We calculated the change in volume per atom, maximum gap near the Fermi level and substitution energy of 11 arsenic-doped crystals with r2SCAN in VASP, and the table collects the results.

| crystal | crystal structure | defect | change in volume (%) | max. gap near the Fermi level (eV) | substitution energy (eV) |
|---|---|---|---|---|---|
| ZrSe2 | P2_1/c | As-doped, cell of 24 atoms | 0.0 | 0.433 | 1.936 |
| BaMg2Bi2 | P-3m1 | As-doped, cell of 30 atoms | -1.8 | 1.084 | -0.685 |
| Cd2HgSe3 | I-4m2 | As-doped, cell of 30 atoms | -0.2 | 0.298 | 2.170 |
| Pb3Se2S | I4/mmm | As-doped, cell of 30 atoms | -0.9 | 0.506 | 1.812 |
| Be3CdSeS3 | P3m1 | As-doped, cell of 32 atoms | 0.4 | 1.533 | 2.490 |
| SiCO4 | I4_1md | As-doped, cell of 24 atoms | 4.5 | 1.858 | 7.762 |
| SiC3 | P3m1 | As-doped, cell of 36 atoms | 0.7 | 1.474 | 4.035 |
| Cd3Se2S | R3 | As-doped, cell of 24 atoms | 0.9 | 0.989 | 2.355 |
| Si5Sn | P3m1 | As-doped, cell of 24 atoms | -2.6 | 0.469 | -0.088 |
| Cd3TeSeS | P3m1 | As-doped, cell of 36 atoms | 0.1 | 0.576 | 1.956 |
| CsRbAgSbCl6 | F-43m | As-doped, cell of 40 atoms | -1.8 | 1.384 | 0.935 |

As-doped SiCO4 has the highest substitution energy in the table, 7.762 eV, and As-doped BaMg2Bi2 the lowest, -0.685 eV. A larger change in volume per atom tends to go with a higher substitution energy in this table. For As-doped ZrSe2 and As-doped Cd2HgSe3, the change in volume per atom is 0.0 % and -0.2 %, and the substitution energy is 1.936 eV and 2.170 eV. Here the crystal with the larger change in volume per atom has the lower substitution energy, against the tendency. Averaged over the 3 crystals that contain silicon, the substitution energy is 3.903 eV. For the remaining crystals the mean is 1.621 eV. The defects are neutral, and their energies refer to atoms exchanged with the pure elements.